The mean nearest-neighbour distance, minimum direct gap and density of crystals that contain gallium from calculation

The table lists the mean nearest-neighbour distance, minimum direct gap and density of 12 crystals that contain gallium. All values were calculated with N12 in VASP 6.6.1.

| crystal | mean nearest-neighbour distance (Å) | minimum direct gap (eV) | density (g/cm³) |
|---|---|---|---|
| GaN (rock salt) | 2.0970 | 2.88 | 7.54 |
| AlGaAu2O4 (R-3m) | 1.9863 | 2.14 | 10.06 |
| AgGaS2 (I-42d) | 2.3361 | 1.45 | 4.77 |
| Ga6AsN5 (P31m) | 1.9845 | 1.24 | 6.14 |
| AlGaInN3 (P3m1) | 1.9369 | 1.04 | 5.76 |
| Ga3Os (P4_2/mnm) | 2.4407 | 0.96 | 9.52 |
| Ga2In2AsP3 (Pmm2) | 2.4223 | 0.84 | 4.85 |
| Ga3Ru (P4_2/mnm) | 2.4378 | 0.81 | 7.48 |
| Ga3Fe (P4_2/mnm) | 2.3450 | 0.64 | 7.20 |
| GaAs (wurtzite) | 2.4429 | 0.49 | 5.34 |
| GaAs (zinc blende) | 2.4460 | 0.48 | 5.33 |
| AlGaInAs3 (P3m1) | 2.4684 | 0.27 | 4.99 |

Sorted by mean nearest-neighbour distance, the table starts with AlGaInN3 at 1.9369 Å. It ends with AlGaInAs3 at 2.4684 Å. The mean nearest-neighbour distance and the minimum direct gap tend to move in opposite directions. This holds for most entries. GaN and AlGaInN3 go against this tendency. GaN has the larger mean nearest-neighbour distance, 2.0970 Å against 1.9369 Å. Yet its minimum direct gap is larger, 2.88 eV against 1.04 eV.